Effective hole masses across crystals that contain sulfur

For 12 crystals that contain sulfur, LDA calculations in VASP yield the effective hole masses shown in the table. The structures are relaxed with PBE+D3(BJ) first and then used as they are. The mean atomic mass does not come from the calculations. It follows directly from the formula.

| crystal | structure | hole mass (mₑ) | mean atomic mass (u) |
|---|---|---|---|
| Si2SeS3 | Cm | 1.512 | 38.6 |
| WMoSe3S | Cm | 0.852 | 91.5 |
| MoSeS | P-6m2 | 0.774 | 69.0 |
| NbReSe2S2 | Cm | 0.770 | 83.5 |
| Sn4Se5S3 | Cm | 0.745 | 80.5 |
| Sn3Se2S4 | P-1 | 0.678 | 71.4 |
| Sn3Se2S4 | P3m1 | 0.671 | 71.4 |
| PtSnS4 | P2/m | 0.460 | 73.7 |
| GaS | P6_3/mmc | 0.345 | 50.9 |
| Hf2SeS3 | P3m1 | 0.277 | 88.7 |
| Ga2SeS | P-6m2 | 0.254 | 62.6 |
| GaInSeS | P3m1 | 0.194 | 73.9 |

The effective hole mass ranges from 0.194 mₑ for GaInSeS up to 1.512 mₑ for Si2SeS3. In this set the mean atomic mass does not follow the effective hole mass in any clear way. Crystals that contain gallium, 3 in all, average 0.264 mₑ in effective hole mass, against 0.749 mₑ for the remainder.